# Point defects in crystals that contain silicon: distance to the site's neighbours and density of states near the Fermi level

Using r2SCAN in VASP 6.6.1, we calculated the distance to the site's neighbours and density of states near the Fermi level of 14 point defects in crystals that contain silicon, and the results are listed below.

| crystal | crystal structure | defect | mean distance to neighbours (Å) | DOS within 0.4 eV of the Fermi level (states/eV per atom) |
|---|---|---|---|---|
| ScAuSi | P-6m2 | 12.5% Ti | 3.027 | 0.34 |
| TiSi | Cmmm | Sb-doped, cell of 32 atoms | 2.884 | 0.58 |
| Ti2Si3Ge | P2 | Bi-doped, cell of 36 atoms | 2.824 | 0.33 |
| ZrHf2TiSi8 | C222 | 6.25% Al | 2.783 | 0.36 |
| Mo3Si | Fm-3m | Al-doped, cell of 32 atoms | 2.703 | 0.69 |
| W3MoSi8 | P2/m | 6.25% As | 2.654 | 0.16 |
| SiGe4Sn | P3m1 | Sb-doped, cell of 24 atoms | 2.648 | 0.15 |
| Pt3IrSi4 | Pm | 12.5% Ga | 2.630 | 0.19 |
| NiSi2 | fluorite | Ta-doped, cell of 24 atoms | 2.519 | 0.34 |
| Si2Sn | Cm | 4.17% P | 2.462 | 0.12 |
| Si3Pb | P-4m2 | Al-doped, cell of 32 atoms | 2.448 | 0.19 |
| CoNiSi4 | Pmmn | Pd-doped, cell of 24 atoms | 2.439 | 0.16 |
| SiGe2C | R3m | 12.5% Ga | 2.275 | 0.10 |
| Si5GeC4 | Imm2 | 12.5% B | 1.969 | 0.04 |

Of all entries, ScAuSi with 12.5% Ti has the largest distance to the site's neighbours at 3.027 Å, and Si5GeC4 with 12.5% B has the smallest distance to the site's neighbours at 1.969 Å. Crystals with a higher density of states near the Fermi level tend to have a larger distance to the site's neighbours as well, though there are exceptions. Exceptions exist. Take Al-doped Mo3Si: its density of states near the Fermi level, 0.69 states/eV per atom, is higher than that of ScAuSi with 12.5% Ti, 0.34 states/eV per atom. Yet its distance to the site's neighbours, 2.703 Å, is smaller than that of ScAuSi with 12.5% Ti, 3.027 Å. The 3 crystals that contain titanium have a mean distance to the site's neighbours of 2.830 Å. The rest average 2.525 Å.